## A table of maximum atomic spin moment and maximum gap near the Fermi level for nitrogen vacancies in crystals that contain nitrogen

In the following table, 13 nitrogen vacancies in crystals that contain nitrogen are compared by their maximum atomic spin moment and maximum gap near the Fermi level, each value calculated with HSE06@PBE in GPAW. Prior to the calculations reported here, each structure was relaxed with PBEsol.

```
crystal    crystal structure                                               defect  max. spin moment of an atom (μB)  max. gap near the Fermi level (eV)
Si5GeN8                  I-4  N vacancy (next to 1 Ge and 2 Si), cell of 27 atoms                              0.17                               1.733
Al5GaN6                 P31m            N vacancy (site 3 of 3), cell of 35 atoms                              0.14                               3.051
Ge2N2O                Cmc2_1                          N vacancy, cell of 29 atoms                              0.11                               1.696
SiGe3N4O2                 P1            N vacancy (site 1 of 4), cell of 29 atoms                              0.17                               1.939
MgZnSi2N4               P2_1            N vacancy (site 4 of 4), cell of 31 atoms                              0.14                               1.959
AlBN2                   P3m1            N vacancy (1-fold site), cell of 35 atoms                              0.11                               2.885
AlB5N6                    R3            N vacancy (site 1 of 4), cell of 47 atoms                              0.14                               2.143
SiGeN2O                 P2_1  N vacancy (next to 1 Ge and 2 Si), cell of 29 atoms                              0.14                               2.002
AlN                        –                   N vacancy, sheet, cell of 31 atoms                              0.04                               3.301
Si2N2O                Cmc2_1                          N vacancy, cell of 29 atoms                              0.18                               2.177
Al3NO3                  R-3m                          N vacancy, cell of 55 atoms                              0.18                               2.965
Li12WMoN8              P-4m2  N vacancy (next to 6 Li and 1 Mo), cell of 43 atoms                              0.34                               1.493
Al2GaB3N6                 Cm   N vacancy (next to 2 Al and 2 B), cell of 35 atoms                              0.08                               1.632
```

No clear relation between maximum atomic spin moment and maximum gap near the Fermi level appears in this table. A mean maximum gap near the Fermi level of 2.663 eV is found for the 6 crystals that contain aluminium, compared with 1.857 eV for the others.